Calculated Debye temperature, minimum optical phonon frequency, elastic constant C13 and mean nearest-neighbour distance for crystals of two elements

The table below lists Debye temperature, minimum optical phonon frequency, elastic constant C13 and mean nearest-neighbour distance for 10 crystals of two elements, all calculated with PET-OMAD-S in UPET.

```
crystal,elastic Debye temperature (K),min. optical phonon at Γ (cm⁻¹),C13 (GPa),mean nearest-neighbour distance (Å)
Sc2Fe (I4/mcm),281.55,-85,60.43,2.67
TiO2 (rutile),688.96,13,157.83,1.94
Zn3In2 (R-3m),170.61,43,39.27,2.68
LaCl3 (P6_3/m),208.36,63,21.57,2.96
PtBi (NiAs type),172.05,63,80.46,2.81
Al5W (P6_322),549.95,114,83.34,2.74
Ru3Si2 (P-3m1),392.11,116,153.22,2.41
RhRe (P4/mmm),448.39,131,216.42,2.66
NbNi3 (I4/mmm),472.14,182,155.62,2.54
HfB2 (P6/mmm),654.60,418,127.06,2.04
```

- Of all crystals in the table, TiO2 has the highest Debye temperature (688.96 K) and Zn3In2 the lowest Debye temperature (170.61 K).
- There is a general tendency for a higher Debye temperature to come with a smaller mean nearest-neighbour distance.
- Not every pair follows it. For Al5W the Debye temperature is 549.95 K and for Ru3Si2 it is 392.11 K, but the mean nearest-neighbour distance of Al5W (2.74 Å) is larger than that of Ru3Si2 (2.41 Å).

In the phonon table below, any negative frequency is an imaginary frequency. Where one shows up, the structure isn't stable as it is.